Point defects in crystals that contain oxygen: maximum atomic spin moment and gap between filled and empty levels

The maximum atomic spin moment and gap between filled and empty levels below were calculated for 10 point defects in crystals that contain oxygen with revTPSS, using VASP. Structures were relaxed beforehand with PBE.

| crystal | crystal structure | defect | max. spin moment of an atom (μB) | gap between filled and empty levels (eV) |
|---|---|---|---|---|
| TaNb2BiO10 | Amm2 | Hf-doped, cell of 28 atoms | 0.2 | 0.22 |
| CuScO2 | R-3m | H interstitial, cell of 29 atoms | 0.2 | 0.20 |
| SnO2 | P3_121 | 11.1% Ga | 0.2 | 0.10 |
| Na2PtO3 | Fddd | Ga-doped, cell of 24 atoms | 0.2 | 0.00 |
| MgCd2O3 | P-3m1 | Cd vacancy, cell of 23 atoms | 0.2 | 0.00 |
| MgZnO2 | P3m1 | 16.7% N, +2.4% biaxial strain in the (0001) plane | 0.5 | 0.00 |
| LaHO | P4/nmm | 12.5% N | 0.5 | 0.20 |
| LuYO3 | R32 | Y vacancy, cell of 29 atoms | 0.6 | 0.06 |
| AlFeBi2O6 | R3 | Pb-doped, cell of 30 atoms | 4.0 | 0.00 |
| TiMnO3 | R-3 | Mn-on-Ti antisite, cell of 40 atoms | 4.3 | 0.89 |

Sorting by maximum atomic spin moment leaves the gap between filled and empty levels without a clear pattern.